## Computed densities of states near the Fermi level for a set of crystals of four elements

Using SIESTA, we computed the densities of states near the Fermi level of 10 crystals of four elements at the AM05 level. The results are listed in the table. All calculations were performed on structures that had previously been relaxed with PBE. The mean atomic mass is determined by the composition and is therefore not an outcome of the calculations.

```
crystal      structure  DOS within 0.2 eV of the Fermi level (states/eV per atom)  mean atomic mass (u)
Pd3Pt3Si2Ge        P-6                                                       0.20                 114.8
WMo4As3P2           Cm                                                       0.46                  85.4
Li2Ga4PtRh        R-3m                                                       0.33                  73.8
TaMnMoP3            R3                                                       0.58                  70.8
Ti3CoPd2Ge3       Amm2                                                       0.76                  70.4
Ni3Pd3Si2Ge        P-6                                                       0.27                  69.3
Al2NiCu2Ag        P4mm                                                       0.31                  57.9
K2MoBr3Cl3         R3m                                                       0.62                  57.8
CoNiSiGe        Pmn2_1                                                       0.38                  54.6
BaCaNb2O6         Amm2                                                       0.26                  45.9
```

With a density of states near the Fermi level of 0.76 states/eV per atom, Ti3CoPd2Ge3 stands at the upper end of the range, while Pd3Pt3Si2Ge, at 0.20 states/eV per atom, marks the lower end. Across the crystals listed, the mean atomic mass gives no reliable indication of the density of states near the Fermi level.